**Sheets that contain cadmium and their energy above the bulk and layer spacing**

Here are 7 sheets that contain cadmium, and for each one we've got the energy above the bulk and layer spacing, computed with rVV10 using the unnamed plane-wave code.

```json
[
  {"crystal": "Cd2AsPSe6", "form": "2 layers", "energy above the bulk (J/m²)": 0.367, "layer spacing (Å)": 6.742},
  {"crystal": "CdGeSe3", "form": "3 layers", "energy above the bulk (J/m²)": 0.581, "layer spacing (Å)": 8.770},
  {"crystal": "CdAgSb3", "form": "2 layers", "energy above the bulk (J/m²)": 0.559, "layer spacing (Å)": 8.558},
  {"crystal": "CdFeBr4", "form": "2 layers", "energy above the bulk (J/m²)": 0.281, "layer spacing (Å)": 6.208},
  {"crystal": "CdPbTe2", "form": "3 layers", "energy above the bulk (J/m²)": 1.100, "layer spacing (Å)": 8.498},
  {"crystal": "CdNiCl4", "form": "2 layers", "energy above the bulk (J/m²)": 0.280, "layer spacing (Å)": 5.704},
  {"crystal": "CdSnSeS", "form": "3 layers", "energy above the bulk (J/m²)": 0.403, "layer spacing (Å)": 7.922}
]
```

CdGeSe3 has the largest layer spacing here, 8.770 Å. At the other end is CdNiCl4, with 5.704 Å. There's a general trend here: the higher the energy above the bulk, the larger the layer spacing, more or less. It doesn't hold for CdPbTe2 compared with CdGeSe3. Its energy above the bulk is higher (1.100 J/m² against 0.581 J/m²), yet its layer spacing, at 8.498 Å, is smaller than that of CdGeSe3, at 8.770 Å.